This memo covers 8 crystals of space group P-6m2. Their bulk modulus and mean nearest-neighbour distance come from SevenNet-0 calculations run in SevenNet 0.13.0 and are given in the table that follows.

```
crystal   bulk modulus (GPa)  mean nearest-neighbour distance (Å)
Sc4CdPb                 61.6                                 3.01
TaCdSe2                 54.5                                 2.69
Al2CuAg                 98.9                                 2.63
MnZnAl9W                93.9                                 2.62
LiNbS2                  62.5                                 2.51
Co3Pd                  174.9                                 2.50
NbAlMoC                161.0                                 2.32
LiNi6P4                173.8                                 2.29
```

Of the crystals listed, Co3Pd has the highest bulk modulus (174.9 GPa) and TaCdSe2 has the lowest bulk modulus (54.5 GPa). The table shows an inverse tendency between mean nearest-neighbour distance and bulk modulus. A larger mean nearest-neighbour distance mostly comes with a lower bulk modulus. When Al2CuAg and LiNbS2 are compared, the tendency is reversed: Al2CuAg has the larger mean nearest-neighbour distance, 2.63 Å against 2.51 Å, yet its bulk modulus is higher, 98.9 GPa against 62.5 GPa. Compare LiNbS2 (mean nearest-neighbour distance 2.51 Å) with Co3Pd (mean nearest-neighbour distance 2.50 Å). The mean nearest-neighbour distance is nearly the same, yet the bulk modulus is 62.5 GPa in one case and 174.9 GPa in the other.